# Results for point defects in crystals that contain phosphorus: distance to the site's neighbours and change in volume per atom

The table below contains 11 point defects in crystals that contain phosphorus, together with their distance to the site's neighbours and change in volume per atom as calculated in VASP with LDA.

```
crystal     crystal structure                      defect  mean distance to neighbours (Å)  change in volume (%)
GaBP2                     R3m  Mg-doped, cell of 28 atoms                           2.3474                  0.14
Ta2Nb2AsP3                 C2  Ti-doped, cell of 32 atoms                           2.5060                 -0.22
In2AsP                  P-4m2                      25% Pb                           2.6782                  6.14
Al2InAsP2                P3m1                    12.5% Se                           2.6039                  1.22
AlGa2AsP2                P3m1  Pb-doped, cell of 24 atoms                           2.6575                  3.55
AlInSbP                    Pm                    12.5% Ge                           2.4887                 -1.58
AlBPN                   P-6m2                    11.1% Sn                           1.9975                 -0.76
Al3Ga3Sb5P               P3m1  Sn-doped, cell of 36 atoms                           2.8062                  1.65
Ga6AsP2N3                P31m                    16.7% Zn                           2.1341                 -1.78
LiZnP            half-Heusler  Pb-doped, cell of 48 atoms                           2.6887                  4.06
Y4P2S3                  P-6m2   F-doped, cell of 27 atoms                           2.4003                 -3.62
```

Among these crystals, the change in volume per atom of In2AsP with 25% Pb is the largest, at 6.14 %. That of F-doped Y4P2S3 is the smallest, at -3.62 %. As a general tendency, the distance to the site's neighbours is larger where the change in volume per atom is larger.

One exception concerns AlBPN with 11.1% Sn and F-doped Y4P2S3. The change in volume per atom is larger for AlBPN with 11.1% Sn (-0.76 %) than for F-doped Y4P2S3 (-3.62 %), while the distance to the site's neighbours of AlBPN with 11.1% Sn, at 1.9975 Å, is smaller than that of F-doped Y4P2S3, at 2.4003 Å. A further exception is Mg-doped GaBP2. Its change in volume per atom of 0.14 % is larger than the -1.58 % of AlInSbP with 12.5% Ge, yet its distance to the site's neighbours, 2.3474 Å, is smaller than that of AlInSbP with 12.5% Ge (2.4887 Å).